The table lists 10 films that contain vanadium. For each crystal it gives the work function and density of states near the Fermi level. All values were calculated with rVV10 in VASP. The crystal structures were relaxed beforehand with PBEsol.

| crystal | crystal structure | film | work function (eV) | DOS within 0.2 eV of the Fermi level (states/eV per atom) |
|---|---|---|---|---|
| TaVB4(10-11) | – | 8 Å, Ta at the surface | 4.55 | 0.3 |
| VB2(10-11) | – | 8 Å, V at the surface | 4.82 | 0.4 |
| TiVS2(010) | – | 12 Å, Ti at the surface | 3.40 | 0.7 |
| ZrTiV2S4(010) | – | 12 Å, Zr at the surface | 3.61 | 0.7 |
| HfTiV2S4(010) | – | 12 Å, Hf at the surface | 3.92 | 0.7 |
| TaVP2(100) | Imm2 | 9.6 Å | 4.92 | 0.7 |
| TiVSi4(010) | Amm2 | 5.2 Å | 4.70 | 0.8 |
| VGeSn(010) | Fdd2 | 11.2 Å | 4.40 | 0.9 |
| VP(10-10) | NiAs type | 5.3 Å | 5.02 | 1.0 |
| VSi2(0001) | P6_422 | 6.3 Å | 4.32 | 1.1 |

VP(10-10) has the largest work function in the table, at 5.02 eV. TiVS2(010) has the smallest, at 3.40 eV. In this table, the work function and the density of states near the Fermi level show no clear relation. Among the crystals here, 3 contain sulfur. For these, the work function averages 3.64 eV. For all others it averages 4.68 eV.